Crystals of space group I-42m: density, lattice parameter a and effective electron mass

This table gives calculated density, lattice parameter a and effective electron mass for 12 crystals of space group I-42m. The method is PBE, and the calculations were done in GPAW 26.7.0.

```
crystal,density (g/cm³),a (Å),electron mass (mₑ)
NaMn2InTe4,4.57,6.606,0.93
NaMn2InS4,3.28,5.831,1.75
MnAl2Te4,4.60,5.974,0.70
KTaAg2S4,4.47,6.625,0.53
Cs3NbO8,4.27,7.511,1.95
ZrHf2TiO8,7.72,5.057,2.75
NaMn2InSe4,4.22,6.146,0.40
Ba4HCl4F3,4.31,6.281,0.57
BaSrHf2O6,7.76,5.875,0.63
Zr3HfO8,7.03,5.106,0.84
Zn2AlCuSe4,4.86,5.695,0.10
ZrHf2SnO8,8.35,5.111,0.84
```

The lattice parameter a and the effective electron mass show no clear relation in this table. The lattice parameter a of NaMn2InS4 is 5.831 Å, close to the 5.875 Å of BaSrHf2O6. The effective electron mass, however, is 1.75 mₑ for NaMn2InS4 and 0.63 mₑ for BaSrHf2O6.